# Minimum direct gaps for a set of crystals that contain chlorine

For 11 crystals that contain chlorine, the minimum direct gaps were calculated with VASP at the HSE06 level and are given in the table. Structural relaxation had been carried out beforehand with PBE. Values of the mean atomic mass follow from the composition and were not obtained from the calculations.

| crystal | structure | minimum direct gap (eV) | mean atomic mass (u) |
|---|---|---|---|
| LiPtClO6 | P312 | 2.9 | 37 |
| GaCuPCl | R3m | 2.6 | 50 |
| CdSbS2Cl | Pnma | 2.5 | 67 |
| MgCdPCl | Pmm2 | 2.5 | 51 |
| Cs2GaAgCl6 | P-3m1 | 3.8 | 66 |
| La2BiClF2 | P4mm | 0.6 | 93 |
| K2CuBiCl6 | Fm-3m | 3.1 | 56 |
| Na2ClF | P4/mmm | 6.8 | 25 |
| K2Au2I3Cl3 | Fmm2 | 0.9 | 96 |
| SrMgCl4 | P4/mmm | 4.5 | 42 |
| Li2ICl | R-3m | 4.4 | 44 |

Of all crystals in the table, Na2ClF has the largest minimum direct gap, at 6.8 eV. La2BiClF2 has the smallest, at 0.6 eV. For most crystals in the table, a higher mean atomic mass corresponds to a smaller minimum direct gap. The trend is broken by Cs2GaAgCl6 and GaCuPCl. With 66 u, Cs2GaAgCl6 has a higher mean atomic mass than GaCuPCl with 50 u, but the minimum direct gap of Cs2GaAgCl6 (3.8 eV) is larger than that of GaCuPCl (2.6 eV).